**Computed ionisation energy, mean nearest-neighbour distance, electron affinity and band gap of films with (100) faces that contain oxygen**

Given below: ionisation energy, mean nearest-neighbour distance, electron affinity and band gap of 8 films with (100) faces that contain oxygen. All values were calculated with PBE, using the unnamed plane-wave code.

| crystal | crystal structure | film | ionisation energy (eV) | mean nearest-neighbour distance (Å) | electron affinity (eV) | band gap (eV) |
|---|---|---|---|---|---|---|
| LaClO(100) | P4/nmm | 12.4 Å | 5.741 | 2.577 | 1.67 | 4.1 |
| Sr3Ca3Ti6S4O14(100) | – | 8 Å, S at the surface | 7.005 | 2.080 | 5.64 | 1.4 |
| Mg4Zn3O7(100) | C2/m | 9.5 Å | 4.401 | 2.044 | 2.85 | 1.6 |
| HfO2(100) | P4_2/nmc | 3.6 Å | 6.229 | 1.995 | 2.26 | 4.0 |
| AlGaTeO6(100) | P-42_1m | 6.9 Å | 7.744 | 1.887 | 6.56 | 1.2 |
| TiWO5(100) | Pmn2_1 | 5.7 Å | 7.085 | 1.782 | 5.17 | 1.9 |
| SiO2(100) | – | 8 Å, O at the surface | 8.611 | 1.743 | 4.02 | 4.6 |
| LiSiNO(100) | Pca2_1 | 13.1 Å | 5.961 | 1.709 | 2.37 | 3.6 |

The band gap is largest for SiO2(100) (4.6 eV) and smallest for AlGaTeO6(100) (1.2 eV). In most cases, the crystal with the larger electron affinity has the smaller band gap. Counterexample: SiO2(100) and HfO2(100). Electron affinity: 4.02 eV and 2.26 eV. Band gap: 4.6 eV and 4.0 eV. So SiO2(100) has the larger electron affinity and yet the larger band gap.